Minimum optical phonon frequency and maximum zone-centre phonon frequency without LO shift across crystals of two elements

Here are the minimum optical phonon frequency and maximum zone-centre phonon frequency without LO shift of 9 crystals of two elements, as obtained from PET-OMAD-S calculations with UPET 0.3.1. The mean atomic mass column needs no calculation, since it is fixed by the formula.

```
crystal  structure  min. optical phonon at Γ (cm⁻¹)  max. phonon at Γ, no LO shift (cm⁻¹)  mean atomic mass (u)
CaC2           P-1                              232                                1858.3                    21
SiO2          Pa-3                              324                                 806.1                    20
ZrO2      I4_1/amd                              120                                 603.6                    41
Si3Sn         R-3m                              -79                                 504.9                    51
Si5Ge         P3m1                               77                                 494.7                    36
Si5Ge3        Amm2                               64                                 480.2                    45
ZnS         P6_222                               60                                 331.5                    49
HfTe2        Fd-3m                               52                                 172.9                   145
Rb3As     P6_3/mmc                               33                                  98.2                    83
```

Rb3As sits at the low end with a maximum zone-centre phonon frequency without LO shift of 98.2 cm⁻¹, and CaC2 at the high end with 1858.3 cm⁻¹. The mean atomic mass and the maximum zone-centre phonon frequency without LO shift tend to move in opposite directions in this table. The trend breaks for Si3Sn and Si5Ge3. Although Si3Sn has the higher mean atomic mass of the two (51 u and 45 u), its maximum zone-centre phonon frequency without LO shift is higher, at 504.9 cm⁻¹ against 480.2 cm⁻¹. In the phonon table, a negative frequency stands for an imaginary one. Any imaginary mode means the structure is not stable in this form.